**Computed volume per atom and density of states near the Fermi level for a set of crystals that contain mercury**

This table lists 10 crystals that contain mercury together with their volume per atom and density of states near the Fermi level, each computed with LDA as implemented in Quantum ESPRESSO 7.5.

```
crystal,volume per atom (Å³),DOS within 0.2 eV of the Fermi level (states/eV per atom)
Hg2TeS (R3m),28.988,0.10
Ag3Hg (Cu3Au type),16.870,0.25
Na2Hg2SeC (P-6m2),20.766,0.26
CuHg3 (Fm-3m),18.381,0.31
CuHg3 (Cu3Au type),18.293,0.32
HgTe (NiAs type),26.756,0.44
CoHgPd2O4 (C2/m),12.292,0.46
NiHg (CsCl type),14.286,0.57
MgHgSb (half-Heusler),25.416,0.61
LaHg2 (P6/mmm),24.290,0.66
```

Of the crystals considered, LaHg2 has the highest density of states near the Fermi level, at 0.66 states/eV per atom, whereas Hg2TeS has the lowest, at 0.10 states/eV per atom. No clear relationship between the volume per atom and the density of states near the Fermi level emerges from this table.